## The net spin moment per atom and surface energy of films with (001) faces

Here we collect calculated values of the net spin moment per atom and surface energy for 8 films with (001) faces. Every value comes from PBEsol calculations run in VASP.

| crystal | crystal structure | film | net moment per atom (μB) | surface energy (J/m²) |
|---|---|---|---|---|
| Co(001) | fcc | 19.1 Å | 1.631 | 2.90 |
| Fe2Ni(001) | Cmcm | 5.1 Å | 2.073 | 2.70 |
| MnFe2Ni3(001) | P2/m | 6.1 Å | 1.736 | 2.52 |
| FeCo5(001) | P2/m | 18.1 Å | 1.760 | 2.50 |
| Nb2CrCN2(001) | Immm | 13.8 Å | 0.375 | 2.03 |
| Ni3Pd2(001) | Immm | 19.9 Å | 0.557 | 1.93 |
| MnAlGe(001) | P4/nmm | 11.7 Å | 0.707 | 1.48 |
| MnAl2FeSn2(001) | P-4m2 | 17.9 Å | 0.338 | 1.01 |

The surface energy ranges from 1.01 J/m² for MnAl2FeSn2(001) up to 2.90 J/m² for Co(001). There is a tendency, rather than a strict rule, for a larger net spin moment per atom to accompany a higher surface energy.

Compare FeCo5(001) with Co(001). The net spin moment per atom is 1.760 μB for FeCo5(001) and 1.631 μB for Co(001), so FeCo5(001) has the larger net spin moment per atom, but its surface energy is lower: 2.50 J/m² against 2.90 J/m². Averaged over the 3 crystals that contain manganese, the surface energy is 1.67 J/m². For the remaining crystals it is 2.41 J/m².